# Calculated density and mean nearest-neighbour distance of crystals of space group R-3

The table lists the density and mean nearest-neighbour distance of 17 crystals of space group R-3, calculated with PET-OMat-S in UPET 0.3.1. The mean atomic mass requires no calculation, since the formula alone fixes it.

```
crystal    mean atomic mass (u)  density (g/cm³)  mean nearest-neighbour distance (Å)
KAlC2O6                      19             2.60                                1.505
LiAlC2O6                     15             2.84                                1.451
Li3FeF6                      19             2.90                                1.935
BaTiB2O6                     30             4.02                                1.583
Li8PbO6                      24             4.17                                1.946
Ca2LaFeO6                    37             4.51                                2.052
CrFeO3                       31             4.95                                1.985
LiMo6S8                      56             5.05                                2.425
MnSnO3                       44             5.84                                2.091
CdGeO3                       47             6.52                                1.980
La2TiRuO6                    52             6.98                                2.074
La3Co2                      107             7.16                                2.847
La2MgWO6                     58             7.40                                2.136
TaV6N7                       42             7.56                                1.999
Li2IrOsO6                    49             8.13                                1.926
TiRuBi2O6                    66             8.91                                2.081
Y3Au4                       151            11.02                                2.922
```

Ordered by density, the crystals fall roughly into the same order of mean atomic mass. TaV6N7 is an exception: its density is higher than that of LiMo6S8 (7.56 g/cm³ against 5.05 g/cm³), yet its mean atomic mass is lower (42 u against 56 u). LiMo6S8 has the heavier atoms, yet its density is below that of TaV6N7. The cause is the volume per atom, 18.38 Å³ against 9.17 Å³, which enters the density as the denominator under the mean atomic mass. A mean density of 4.12 g/cm³ is found for the 3 crystals that contain iron, compared with 6.30 g/cm³ for all others.